The values of substitution energy and change in volume per atom below were calculated, not measured. They cover 14 indium-doped crystals and were obtained with MACE-MPA-0 in MACE.

```
crystal     crystal structure                                                              defect  substitution energy (eV)  change in volume (%)
CdSiAs2                 I-42d                                          In-doped, cell of 32 atoms                       0.1                  -0.2
Si4SnC5                  P3m1                                          In-doped, cell of 40 atoms                       0.2                   0.0
Si2Ge3Sn                   Cm                                          In-doped, cell of 24 atoms                       0.3                   0.2
Si5Sn                   I-4m2                                          In-doped, cell of 30 atoms                       0.3                   0.0
Mo3Sn                   Pm-3n                                          In-doped, cell of 32 atoms                       0.4                  -0.1
Zr10Sn7                 P-31m                                          In-doped, cell of 34 atoms                       0.7                  -0.1
VCo2Si6                 P-3m1                                          In-doped, cell of 36 atoms                       0.7                   1.8
MnAlGe                 P4/nmm                                          In-doped, cell of 24 atoms                       1.1                   2.2
MgCdTe2                   R3m  In-doped, −2% biaxial strain in the (0001) plane, cell of 28 atoms                       1.6                   0.4
Mg2Cd4SeS5               P3m1                                          In-doped, cell of 36 atoms                       1.8                   0.6
Mg2SiO4                spinel                                          In-doped, cell of 56 atoms                       4.1                   1.5
Si3N4                  P6_3/m                                          In-doped, cell of 28 atoms                       5.5                   4.7
ZrHf3O8                  Pmm2                                          In-doped, cell of 24 atoms                       7.6                   2.8
Hf2SiGeO8                 I-4                                          In-doped, cell of 24 atoms                       7.8                   2.6
```

For the change in volume per atom, In-doped CdSiAs2 marks the low end of the table and In-doped Si3N4 the high end. The substitution energy and the change in volume per atom tend to rise together. One exception involves In-doped Zr10Sn7 and In-doped Si2Ge3Sn. Of the two, In-doped Zr10Sn7 has the higher substitution energy, 0.7 eV to 0.3 eV. Its change in volume per atom, at -0.1 %, is smaller than the 0.2 % of In-doped Si2Ge3Sn.

The defects are neutral. Their energies are for atoms exchanged with the pure elements.